### Crystals that contain antimony: mean nearest-neighbour distance, band gap and effective electron mass

For 11 crystals that contain antimony, the table gives mean nearest-neighbour distance, band gap and effective electron mass. Everything in it was computed with PW91 in SIESTA. The values for mean atomic mass follow from the formula alone and weren't calculated.

```
crystal            mean nearest-neighbour distance (Å)  band gap (eV)  mean atomic mass (u)  electron mass (mₑ)
ScAlSb2O6 (C2/m)                                1.9840          1.166                    41                0.22
Al2GaSb2As (Pm)                                 2.5906          0.337                    74                0.04
Al7Sb4P3 (R3m)                                  2.5171          0.380                    55                0.16
LiCr4SbO8 (I-4m2)                               2.0239          1.039                    33                0.83
ScGaSb2 (P3m1)                                  2.7618          0.385                    90                0.07
B7Sb4P3 (R3m)                                   2.0990          0.417                    47                0.38
Ga4SbAsP2 (I-4)                                 2.4543          0.491                    67                0.04
YSbO4 (P2/c)                                    2.0544          1.741                    46                0.42
Y2TaSbO8 (P2)                                   2.0167          2.739                    51                1.05
Al3Sb2As (I-4m2)                                2.6176          0.933                    67                0.10
CsSbF6 (R-3)                                    2.1010          4.424                    46                1.04
```

The largest band gap here belongs to CsSbF6, at 4.424 eV. The smallest band gap belongs to Al2GaSb2As, at 0.337 eV. Going up in band gap, the effective electron mass mostly goes up as well: a larger band gap tends to come with a larger effective electron mass. One exception is Ga4SbAsP2 compared with Al7Sb4P3: the band gap of Ga4SbAsP2 is larger (0.491 eV against 0.380 eV), but its effective electron mass is smaller, at 0.04 mₑ against 0.16 mₑ. A further case is Al3Sb2As versus B7Sb4P3: with 0.933 eV against 0.417 eV, Al3Sb2As has a larger band gap, but with 0.10 mₑ against 0.38 mₑ, its effective electron mass is smaller. The 3 crystals that contain gallium have a mean band gap of 0.404 eV. The rest come to 1.605 eV. Bear in mind that some of these crystals exist only on paper, and calculations like these don't show which ones can be made.